The table below lists the change in volume per atom and distance to the site's neighbours of 16 point defects in crystals that contain selenium, calculated with PET-OMat-S+D3(BJ) in UPET 0.3.1.

\begin{tabular}{lrrrr}
\hline
crystal & crystal structure & defect & change in volume (\%) & mean distance to neighbours (Å) \\
\hline
Zn3Te2Se & Cm & 16.7\% Ga & 2.673 & 2.683 \\
MgZn4Se2S3 & R3m & 11.1\% Cl & 1.654 & 2.655 \\
WSeS & P3m1 & 8.33\% Bi & 1.486 & 2.851 \\
W4SeS7 & Pm & 12.5\% Ga & 1.134 & 2.441 \\
Zn2Hg2SeS3 & P3m1 & In-doped, cell of 48 atoms & 1.105 & 2.557 \\
WTeSe & P3m1 & Sc-doped, cell of 36 atoms & 0.835 & 2.644 \\
Al3CuAs2Se2 & P-4m2 & Ge-doped, cell of 32 atoms & 0.697 & 2.514 \\
In2SeS & Pm & As-doped, cell of 32 atoms & 0.574 & 2.607 \\
WMoTe2Se2 & P3m1 & I-doped, cell of 24 atoms & 0.357 & 2.729 \\
Bi2Se3 & R-3m & Sr-doped, cell of 35 atoms & 0.345 & 3.057 \\
ZrHfSe2S2 & P3m1 & 25\% In, +2.4\% biaxial strain in the (0001) plane & 0.252 & 2.706 \\
HfSeS & Cm & 11.1\% Sb & 0.251 & 2.875 \\
InSe & P-6m2 & Hg-doped, cell of 32 atoms & -0.407 & 2.727 \\
Ga3InSe4 & P2\_1/m & Hg-doped, cell of 32 atoms & -0.590 & 2.650 \\
Al2SeS & P-6m2 & 25\% P & -0.995 & 2.255 \\
ScSbTe2Se & R3m & 25\% P & -2.519 & 2.556 \\
\hline
\end{tabular}

The change in volume per atom and the distance to the site's neighbours do not appear to be related in any systematic way for these crystals. The change in volume per atom ranges from -2.519 % for ScSbTe2Se with 25% P to 2.673 % for Zn3Te2Se with 16.7% Ga.